### Crystals that contain strontium: mean nearest-neighbour distance and band gap

This page collects the calculated mean nearest-neighbour distance and band gap of 11 crystals that contain strontium, obtained with WC in Quantum ESPRESSO.

```
crystal	mean nearest-neighbour distance (Å)	band gap (eV)
Sr2SeO (P4/mmm)	2.892	1.91
SrRuO3 (cubic perovskite)	2.121	0.00
Sr3BiN (Pm-3m)	2.802	0.22
BaSrTi2O6 (Fm-3m)	2.134	1.82
SrHfO3 (cubic perovskite)	2.226	3.77
SrTiO3 (R3m)	2.070	1.94
Sr2TiSnO6 (I4/m)	2.091	3.04
SrTiO3 (I4/mcm)	2.086	1.98
SrF2 (fluorite)	2.495	6.97
SrNbO3 (cubic perovskite)	2.179	0.00
SrMg2Sb2 (P-3m1)	2.961	0.89
```

SrRuO3 (2.121 Å) and Sr2TiSnO6 (2.091 Å) hardly differ in mean nearest-neighbour distance, but their band gap is 0.00 eV and 3.04 eV. In this table, mean nearest-neighbour distance and band gap show no clear relation.